Results for crystals that contain titanium: mean nearest-neighbour distance and formation energy

Using VASP with SCAN+rVV10, we calculated the mean nearest-neighbour distance and formation energy of 20 crystals that contain titanium. The table summarizes the values. The mean atomic mass in the table is not a result of the calculations. It follows directly from the formula.

```
crystal        structure  mean atomic mass (u)  mean nearest-neighbour distance (Å)  formation energy (eV/atom)
TiAg3           P6_3/mmc                 92.87                               2.8639                      0.1006
Ti3Ag5              Amm2                 85.37                               2.8141                      0.0386
Sr2TiTaNi2As4       C222                 82.11                               2.6281                     -0.8329
TiTaPb2O6         P4/mmm                 73.92                               2.1352                     -2.4599
TiSe5               Cmcm                 73.79                               2.4959                     -0.6367
TiTeS                 Cm                 69.18                               2.5363                     -1.0490
Ti3Ag           P6_3/mmc                 62.87                               2.7977                      0.0528
Sr2TiPtO6           I4/m                 51.42                               2.0800                     -2.7370
Ti2TaSi6            C222                 49.47                               2.5500                     -0.5116
SrCaTiPtO6           I-4                 46.66                               2.0571                     -2.7166
Ti3TaSi8            C222                 45.77                               2.5241                     -0.5233
TiCoSi             P-62m                 44.96                               2.3887                     -0.7805
TiMoSi4           P4/mmm                 42.69                               2.6124                     -0.4164
Ca2TiPtO6           I4/m                 41.91                               2.0373                     -2.7088
Zr2Ti2C3N           R-3m                 41.03                               2.2193                     -1.2404
Ti5NbC3             P31m                 40.92                               2.1180                     -0.7182
Ti4C3               Cmmm                 32.50                               2.1145                     -0.9555
TiN                Pm-3m                 30.94                               2.0531                     -0.9298
TiN            NiAs type                 30.94                               2.1397                     -1.8185
Ti2FeNiO6             R3                 30.63                               1.9160                     -2.6457
```

The mean nearest-neighbour distance and the formation energy mostly move in the same direction. A crystal with a larger mean nearest-neighbour distance usually also has a higher formation energy. Compare TiTaPb2O6 and TiN (Pm-3m): the mean nearest-neighbour distance is larger for TiTaPb2O6 (2.1352 Å as opposed to 2.0531 Å), yet the formation energy of TiTaPb2O6 is lower, at -2.4599 eV/atom against -0.9298 eV/atom. Splitting the table by whether the crystals contain oxygen gives 5 crystals with a mean formation energy of -2.6536 eV/atom, and a mean of -0.6814 eV/atom for the rest.